We calculated the minimum optical phonon frequency, mean nearest-neighbour distance and maximum zone-centre phonon frequency without LO shift of 9 crystals that contain sulfur with SevenNet-l3i5, using SevenNet 0.13.0. The results are collected in the table.

```json
[
  {"crystal": "Mg3Zn3Se2S4", "structure": "Cm", "min. optical phonon at Γ (cm⁻¹)": -58.0, "mean nearest-neighbour distance (Å)": 2.4068, "max. phonon at Γ, no LO shift (cm⁻¹)": 334.21},
  {"crystal": "La2TiVS6", "structure": "Fm-3m", "min. optical phonon at Γ (cm⁻¹)": -158.1, "mean nearest-neighbour distance (Å)": 2.5270, "max. phonon at Γ, no LO shift (cm⁻¹)": 460.04},
  {"crystal": "Li2NbVS6", "structure": "R3", "min. optical phonon at Γ (cm⁻¹)": 79.3, "mean nearest-neighbour distance (Å)": 2.3108, "max. phonon at Γ, no LO shift (cm⁻¹)": 449.76},
  {"crystal": "TlBiS2", "structure": "R-3m", "min. optical phonon at Γ (cm⁻¹)": 37.9, "mean nearest-neighbour distance (Å)": 2.9539, "max. phonon at Γ, no LO shift (cm⁻¹)": 225.40},
  {"crystal": "NaBiS2", "structure": "R-3m", "min. optical phonon at Γ (cm⁻¹)": 75.8, "mean nearest-neighbour distance (Å)": 2.8761, "max. phonon at Γ, no LO shift (cm⁻¹)": 234.45},
  {"crystal": "Li2NbBiS6", "structure": "R-3", "min. optical phonon at Γ (cm⁻¹)": -69.3, "mean nearest-neighbour distance (Å)": 2.4947, "max. phonon at Γ, no LO shift (cm⁻¹)": 324.01},
  {"crystal": "MgH2SO5", "structure": "C2/c", "min. optical phonon at Γ (cm⁻¹)": 74.2, "mean nearest-neighbour distance (Å)": 1.3861, "max. phonon at Γ, no LO shift (cm⁻¹)": 3157.92},
  {"crystal": "YAgTeS", "structure": "R3m", "min. optical phonon at Γ (cm⁻¹)": 34.7, "mean nearest-neighbour distance (Å)": 2.8447, "max. phonon at Γ, no LO shift (cm⁻¹)": 201.62},
  {"crystal": "Sn2SN2", "structure": "Immm", "min. optical phonon at Γ (cm⁻¹)": -101.8, "mean nearest-neighbour distance (Å)": 2.2799, "max. phonon at Γ, no LO shift (cm⁻¹)": 642.27}
]
```

The maximum zone-centre phonon frequency without LO shift ranged from 201.62 cm⁻¹ for YAgTeS to 3157.92 cm⁻¹ for MgH2SO5. The maximum zone-centre phonon frequency without LO shift and the mean nearest-neighbour distance mostly moved in opposite directions: where the maximum zone-centre phonon frequency without LO shift was higher, the mean nearest-neighbour distance was usually smaller. Comparing La2TiVS6 with Mg3Zn3Se2S4 gave an exception. La2TiVS6 had a higher maximum zone-centre phonon frequency without LO shift, 460.04 cm⁻¹ against 334.21 cm⁻¹, and still a mean nearest-neighbour distance that was larger, 2.5270 Å against 2.4068 Å.

In the phonon table, negative frequencies stood for imaginary ones, which meant that the structure was not stable in this form.